The values in this table are density, mean nearest-neighbour distance and maximum zone-centre phonon frequency without LO shift for 8 crystals of space group Cmmm, calculated in the chgnet package at the CHGNet 0.3.0 level.

| crystal | density (g/cm³) | mean nearest-neighbour distance (Å) | max. phonon at Γ, no LO shift (cm⁻¹) |
|---|---|---|---|
| WMo | 14.4 | 2.749 | 162.68 |
| TaSbO4 | 7.3 | 2.050 | 761.18 |
| HfSiO4 | 7.3 | 1.854 | 853.56 |
| HfTi2TaO8 | 7.0 | 2.008 | 598.04 |
| SrZn2O3 | 5.1 | 2.066 | 553.84 |
| ZrSiO4 | 4.8 | 1.858 | 864.35 |
| Sc3AlN4 | 4.2 | 2.167 | 617.58 |
| TiSiO4 | 4.2 | 1.832 | 853.09 |

ZrSiO4 has the highest maximum zone-centre phonon frequency without LO shift, at 864.35 cm⁻¹, while WMo has the lowest, at 162.68 cm⁻¹. Crystals with a higher maximum zone-centre phonon frequency without LO shift tend to have a smaller mean nearest-neighbour distance, though this is a tendency rather than a strict rule. ZrSiO4 and TiSiO4 are a case where the trend breaks. Although ZrSiO4 has the higher maximum zone-centre phonon frequency without LO shift, at 864.35 cm⁻¹ versus 853.09 cm⁻¹, its mean nearest-neighbour distance is larger, at 1.858 Å versus 1.832 Å. In TiSiO4 853.09 cm⁻¹, ZrSiO4 864.35 cm⁻¹, HfSiO4 853.56 cm⁻¹, where only one element moves down its group, the maximum zone-centre phonon frequency without LO shift goes up at some steps and down at others. Averaged over the 3 entries that contain silicon, the maximum zone-centre phonon frequency without LO shift is 857.00 cm⁻¹, compared with 538.66 cm⁻¹ for the remaining ones.